**Calculated minimum direct gaps of crystals that contain zirconium**

The following table covers 6 crystals that contain zirconium. The minimum direct gaps given there were calculated in the unnamed code with DD-RSH-CAM. Before these calculations, the structures were relaxed with r2SCAN. Unlike the other columns, the mean atomic mass is taken from the formula rather than from the calculations.

```
crystal	structure	minimum direct gap (eV)	mean atomic mass (u)
Zr2GeSnO8	I-4	6.625	41.8
ZrCdN2	P3m1	2.409	57.9
Zr2SiGeO8	I-4	7.559	34.3
Zr2TiGeO8	I-4	6.542	35.9
MgZrN2	P3m1	4.527	35.9
ZrZnN2	P3m1	4.132	46.2
```

The minimum direct gap and the mean atomic mass tend to move in opposite directions: crystals with a larger minimum direct gap mostly show a lower mean atomic mass. An exception can be seen in Zr2GeSnO8, whose minimum direct gap (6.625 eV) is larger than that of MgZrN2 (4.527 eV), while its mean atomic mass (41.8 u) is higher than that of MgZrN2 (35.9 u).

Taking separately the 3 crystals that contain germanium, I find a mean minimum direct gap of 6.909 eV, compared with 3.689 eV for the other crystals. In the table, Zr2SiGeO8 has the largest minimum direct gap and ZrCdN2 the smallest minimum direct gap, with values of 7.559 eV and 2.409 eV respectively.